**Crystals of four elements compared by Young's modulus, density and elastic constant C11**

The table below gathers 13 crystals of four elements and gives their Young's modulus, density and elastic constant C11, all calculated with MACE-MPA-0 in MACE.

```
crystal	structure	Young's modulus (GPa)	density (g/cm³)	C11 (GPa)
Hf3Co3SiGe2	P-6	222.4	10.87	258.07
EuGaRu2As	I4mm	122.5	8.70	148.53
MnCo3Si3Pb	R3	141.2	8.33	207.34
HfTi2CN2	P-3m1	433.3	8.27	503.90
TiRu2BiO6	R3	64.0	7.78	220.41
TiNb4CN4	P3m1	319.2	7.45	544.89
LaCd2SbO6	R-3	146.8	6.63	228.76
CaHgSeO	P3m1	17.4	5.72	74.41
Al2Ga3Bi2As3	R3m	52.1	5.45	73.84
Al3Ga4BiAs6	I-4m2	71.1	4.88	103.99
MgTi4CdO8	F-43m	98.8	4.63	197.58
CaPbC2O6	R-3	63.0	4.37	131.38
MgTiAl2O6	P4/mmm	285.4	3.86	353.88
```

Broadly speaking, a higher elastic constant C11 goes hand in hand with a higher Young's modulus in this table. Not every crystal follows suit. Although TiRu2BiO6 exceeds EuGaRu2As in elastic constant C11, with 220.41 GPa against 148.53 GPa, its Young's modulus of 64.0 GPa is lower than that of EuGaRu2As, which is 122.5 GPa. Al2Ga3Bi2As3 has the lowest elastic constant C11 in the table (73.84 GPa), and TiNb4CN4 the highest (544.89 GPa).

Calculations of this kind cannot tell whether all of these crystals can actually be made, and some of them exist only on paper.